Computed volume per atom, maximum atomic spin moment, density of states near the Fermi level and degree of spin polarisation near the Fermi level of crystals of space group R-3m

All 6 crystals of space group R-3m in the table were calculated in VASP with PBEsol, and the volume per atom, maximum atomic spin moment, density of states near the Fermi level and degree of spin polarisation near the Fermi level given are the resulting values.

```
crystal	volume per atom (Å³)	max. spin moment of an atom (μB)	DOS within 0.2 eV of the Fermi level (states/eV per atom)	degree of spin polarisation (%)
CsNdTe2	40.03	2.99	1.690	100
NiAuO2	11.15	0.66	0.544	59
VAgTe2	22.92	2.02	0.891	90
Ti2VMn4W	12.40	0.17	0.612	16
Al2Ru5	13.64	1.07	0.915	4
RbSmTe2	37.99	5.28	2.247	97
```

Broadly speaking, crystals whose density of states near the Fermi level is higher mostly have a larger volume per atom too. This does not hold for Al2Ru5 and VAgTe2. The density of states near the Fermi level of Al2Ru5 is higher (0.915 states/eV per atom against 0.891 states/eV per atom), but its volume per atom of 13.64 Å³ is smaller than the 22.92 Å³ of VAgTe2. The volume per atom ranges from 11.15 Å³ for NiAuO2 up to 40.03 Å³ for CsNdTe2. The 3 crystals that contain tellurium have a mean volume per atom of 33.65 Å³, compared with 12.40 Å³ for the rest.